### Results for point defects in crystals that contain oxygen: gap between filled and empty levels and maximum atomic spin moment

The table lists the gap between filled and empty levels and maximum atomic spin moment of 12 point defects in crystals that contain oxygen, calculated with PBEsol in CP2K.

```
crystal    crystal structure                        defect  gap between filled and empty levels (eV)  max. spin moment of an atom (μB)
LaAlO3                  R-3c    Ta-doped, cell of 40 atoms                                      0.00                             1.890
GeO2                  rutile                        25% Fe                                      0.00                             1.693
TiCd2SnO6                 R3    Ga-doped, cell of 40 atoms                                      0.00                             0.094
La5LuO9                   Cm                       11.1% N                                      0.00                             0.760
BSbO4                    I-4  Sb vacancy, cell of 23 atoms                                      0.02                             1.202
HfO2                  P2_1/c                       12.5% F                                      0.12                             0.447
BaSrTi2O6               I4mm     N-doped, cell of 40 atoms                                      0.14                             0.766
Sc2Ti2O7                C2/m                      16.7% Pb                                      0.20                             0.424
Ga2O3                   C2/m                       16.7% N                                      0.21                             0.923
Al3InO6                   R3                       8.33% N                                      0.33                             0.813
TiO2                      C2                      12.5% Al                                      0.44                             0.492
ZrTiSi2O8                 Pm                       12.5% N                                      0.57                             0.880
```

A mean gap between filled and empty levels of 0.27 eV holds for the 5 crystals that contain titanium. The remaining ones average 0.10 eV. The gap between filled and empty levels and the maximum atomic spin moment vary here without an evident connection.